### Calculated Young's modulus, bulk modulus and formation energy: crystals of three elements

What the table holds is the Young's modulus, bulk modulus and formation energy of 9 crystals of three elements, and every value comes from a PBEsol calculation run in the unnamed plane-wave code.

\begin{tabular}{lrrrr}
\hline
crystal & structure & Young's modulus (GPa) & bulk modulus (GPa) & formation energy (eV/atom) \\
\hline
VMoSi4 & Cmmm & 383.96 & 202.0 & -0.5600 \\
Ta3SiC2 & P6\_3/mmc & 305.32 & 263.3 & -0.6171 \\
HfTaAl4 & F-43m & 234.12 & 139.7 & -0.3096 \\
TiAl4Mo & C2/m & 207.69 & 132.8 & -0.3181 \\
Zr2AlSb3 & P-4m2 & 169.77 & 100.9 & -0.6361 \\
Co2RuSi6 & P-3m1 & 159.43 & 190.5 & -0.4940 \\
Ga3InO6 & Cm & 125.89 & 74.3 & -1.7714 \\
In3AsP2 & I-4m2 & 78.24 & 63.1 & -0.1984 \\
Ba3MgO & Pm-3m & 33.79 & 29.6 & -1.0583 \\
\hline
\end{tabular}

Nothing in the table has a Young's modulus above that of VMoSi4, 383.96 GPa, or below that of Ba3MgO, 33.79 GPa. On the whole, bulk modulus and Young's modulus go up together, in the sense that crystals whose bulk modulus is higher mostly have a higher Young's modulus. Not every pair fits. With 190.5 GPa, Co2RuSi6 has a higher bulk modulus than TiAl4Mo (132.8 GPa), and still its Young's modulus of 159.43 GPa is lower than that of TiAl4Mo, 207.69 GPa. The 3 crystals that contain silicon have a mean Young's modulus of 282.90 GPa, and the rest a mean of 141.58 GPa.